### Crystals that contain potassium, calculated density and volume per atom

This table holds calculated density and volume per atom for 14 crystals that contain potassium. The calculations used PET-MAD-S 1.6 and were run in UPET. The mean atomic mass is not a calculated result. It follows from the formula.

```
crystal       structure  density (g/cm³)  volume per atom (Å³)  mean atomic mass (u)
KLaZr2O6          I-42m              5.5                 13.84                    46
K2O        antifluorite              2.4                 21.49                    31
KNa3F4            Pm-3m              2.7                 14.37                    23
KNa2Sb          Heusler              3.0                 28.41                    52
CsKPdF6           F-43m              4.0                 18.10                    44
K3ZnH5           I4/mcm              2.0                 17.11                    21
K2SeBr6           Fm-3m              3.7                 32.12                    71
K2PtCl6           Fm-3m              3.4                 26.19                    54
K2CO3          P6_3/mcm              2.6                 14.88                    23
K2PdBr4          P4/mmm              3.5                 33.94                    72
KGaSe2            I-42d              3.8                 28.87                    67
K2ZrWS6          P4/mmm              3.9                 23.30                    55
K3Cr2AgO8         P-3m1              3.4                 15.81                    33
KSnO3              P4mm              4.2                 16.37                    41
```

K2PdBr4 has the largest volume per atom in the table, at 33.94 Å³. KLaZr2O6 has the smallest, at 13.84 Å³. In most cases, the crystal with the higher mean atomic mass also has the larger volume per atom. KLaZr2O6 and K3ZnH5 go against this tendency. KLaZr2O6 has the higher mean atomic mass of the two (46 u against 21 u). Yet its volume per atom is smaller: 13.84 Å³ against 17.11 Å³.